Here we compare 8 crystals of space group Cm that contain phosphorus in terms of their volume per atom and lattice parameter c. The values were computed with r2SCAN+D4, using the unnamed plane-wave code. Not every crystal considered here need be one that can be made. Some exist only on paper, and calculations of this kind cannot settle the question.

| crystal | volume per atom (Å³) | c (Å) |
|---|---|---|
| CuAgSi4P6 | 18.410 | 6.522 |
| AlGa3As2P2 | 21.280 | 6.787 |
| AlGaAsP | 21.351 | 6.795 |
| Al5Ga3As4P4 | 21.898 | 7.986 |
| Al2InAsP2 | 22.672 | 5.667 |
| AlGaIn2P4 | 22.680 | 6.952 |
| Al6SbAs3P2 | 22.817 | 6.585 |
| GaIn2As2P | 25.270 | 5.883 |

The lattice parameter c spans a range from 5.667 Å for Al2InAsP2 to 7.986 Å for Al5Ga3As4P4. No clear connection between the volume per atom and the lattice parameter c emerges from these data. Al2InAsP2 and AlGaIn2P4 have almost equal volume per atom, 22.672 Å³ and 22.680 Å³, yet their lattice parameter c is quite different: 5.667 Å for the first and 6.952 Å for the second.